Crystals of space group Pm-3m that contain platinum compared by lattice parameters a

For 8 crystals of space group Pm-3m that contain platinum, we calculated the lattice parameters a with PBE in VASP, and the results are listed in the table. One column is not a result of the calculations at all: the mean atomic mass is given by the formula.

```
crystal  mean atomic mass (u)  a (Å)
MgPt3N                 124.71   4.20
PdPt3Ru                158.55   4.73
Al4Pt                   60.60   4.78
Zn3CdPt                100.73   4.87
PtGe                   133.86   4.95
Hf3PtBi                187.91   5.09
Ti4Pt3                 110.96   5.13
Ca4Pt                   71.08   5.68
```

The lattice parameter a runs from 4.20 Å for MgPt3N up to 5.68 Å for Ca4Pt. For this set of crystals, mean atomic mass and lattice parameter a appear to be unrelated.